# Calculated electronic permittivity, elastic constant C11 and shear modulus of crystals that contain tellurium

For 11 crystals that contain tellurium, the table reports the electronic permittivity, elastic constant C11 and shear modulus. All entries come from PBE calculations that we run in VASP 6.6.1.

| crystal | structure | electronic relative permittivity | C11 (GPa) | shear modulus (GPa) |
|---|---|---|---|---|
| K6ZnTe4 | P6_3mc | 4.30 | 28 | 8 |
| SrLi3AlTe4 | P-43m | 5.62 | 46 | 10 |
| Mg4TeSe3 | P-43m | 4.91 | 54 | 15 |
| Mg3Te2Se | P3m1 | 5.29 | 58 | 14 |
| BaTe | rock salt | 5.91 | 67 | 17 |
| Mg3TeSeS | P3m1 | 4.85 | 69 | 16 |
| Mg5Te2SeS2 | I-4m2 | 4.89 | 71 | 15 |
| Y2Te2S | P-6m2 | 7.28 | 74 | 16 |
| SrTe | rock salt | 5.94 | 75 | 20 |
| BeTe | wurtzite | 7.36 | 114 | 40 |
| LiNbTeO6 | R3 | 5.27 | 212 | 92 |

A higher shear modulus mostly goes with a higher elastic constant C11 in this set. BaTe and Mg5Te2SeS2 illustrate a departure: the shear modulus is 17 GPa for BaTe and 15 GPa for Mg5Te2SeS2, but the elastic constant C11 of BaTe (67 GPa) is lower than that of Mg5Te2SeS2 (71 GPa). With 212 GPa, LiNbTeO6 reaches the highest elastic constant C11 of the set. K6ZnTe4 marks the other end with 28 GPa.